Computed minimum direct gap, mean nearest-neighbour distance and density for crystals of two elements

We calculated the minimum direct gap, mean nearest-neighbour distance and density of 14 crystals of two elements with PBEsol, using VASP, and list them in the following table. The mean atomic mass is taken from the formulas. It is not an output of the calculations.

| crystal | structure | minimum direct gap (eV) | mean nearest-neighbour distance (Å) | density (g/cm³) | mean atomic mass (u) |
|---|---|---|---|---|---|
| Si2C3 | I-4m2 | 1.43 | 1.814 | 3.256 | 18.4 |
| Rb2Te | Pnma | 1.74 | 3.596 | 3.689 | 99.5 |
| MgF2 | P4_2/mnm | 6.92 | 1.984 | 3.166 | 20.8 |
| RuO2 | fluorite | 1.05 | 2.067 | 8.128 | 44.4 |
| Si3Ge | P2/m | 0.57 | 2.357 | 3.158 | 39.2 |
| GeO2 | P2_1/c | 3.10 | 1.744 | 4.093 | 34.9 |
| SnSe2 | C222_1 | 0.76 | 2.552 | 4.475 | 92.2 |
| SnSe2 | I-42d | 0.97 | 2.553 | 5.082 | 92.2 |
| SnO2 | C2 | 2.36 | 1.948 | 3.100 | 50.2 |
| SiS2 | I-42d | 3.01 | 2.140 | 2.357 | 30.7 |
| GeO2 | P1 | 3.73 | 1.748 | 2.963 | 34.9 |
| SrC2 | P-1 | 2.58 | 1.760 | 3.320 | 37.2 |
| Sb2Se5 | Fdd2 | 1.20 | 2.467 | 5.071 | 91.2 |
| MgS2 | P6_3/mmc | 1.01 | 2.253 | 2.419 | 29.5 |

The mean nearest-neighbour distance is usually smaller where the minimum direct gap is larger. Rb2Te runs against this trend: its minimum direct gap is larger than that of Si3Ge (1.74 eV against 0.57 eV), yet its mean nearest-neighbour distance is larger (3.596 Å against 2.357 Å). A mean minimum direct gap of 0.98 eV holds for the 3 crystals that contain selenium, compared with 2.50 eV for the remaining ones.